Using VASP with PBE, we calculated the density, band gap and volume per atom of 8 crystals of space group Cm. The results are tabulated here.

```
crystal      density (g/cm³)  band gap (eV)  volume per atom (Å³)
ZrTaNbN3                10.1           0.00                11.161
MgPb4Te2Se3              7.3           0.81                30.647
La2LuScO6                6.2           3.36                15.806
Ga3Sb3As2N4              5.8           0.00                18.594
YAl3In4N8                5.5           0.88                14.073
MgZnCd2Te4               5.0           1.00                34.065
GaSb2AsP2                4.3           0.27                29.267
Si5Sn2C                  3.9           0.00                20.565
```

The tabulated values show no consistent link between volume per atom and band gap.